The following table holds results for 10 crystals of space group Pm, namely their density and mean nearest-neighbour distance. These were computed with PBEsol in SIESTA 5.4.2. Unlike the other columns, the mean atomic mass needs no calculation, since it is fixed by the formula alone. Not every crystal considered here is necessarily one that can be made, and calculations like these do not settle the question. Some exist only on paper.

```
crystal     density (g/cm³)  mean nearest-neighbour distance (Å)  mean atomic mass (u)
AlGaIn2N4              6.02                                1.980                    48
Mg2ZnCdO4              4.65                                1.996                    36
V4Ni4Si3Ge             6.77                                2.335                    50
AlGa4In3P8             4.16                                2.411                    56
Hf2VPtSi4              9.45                                2.524                    89
ZrNbNi2                8.28                                2.554                    75
Cd4Te2SeS              5.69                                2.612                   102
Cu3Au3Sn2             12.74                                2.707                   127
Au3Pd3Sn2             13.81                                2.731                   143
Ca2Br3Cl               3.23                                2.800                    59
```

At 2.800 Å, the mean nearest-neighbour distance of Ca2Br3Cl is the largest in this set, while AlGaIn2N4 has the smallest mean nearest-neighbour distance, 1.980 Å. The mean atomic mass mostly follows the mean nearest-neighbour distance, so that a larger mean nearest-neighbour distance tends to come with a higher mean atomic mass. Cd4Te2SeS and Ca2Br3Cl are one counterexample. The mean nearest-neighbour distance of Ca2Br3Cl (2.800 Å) is larger than that of Cd4Te2SeS (2.612 Å), but the mean atomic mass of Ca2Br3Cl (59 u) is lower than that of Cd4Te2SeS (102 u).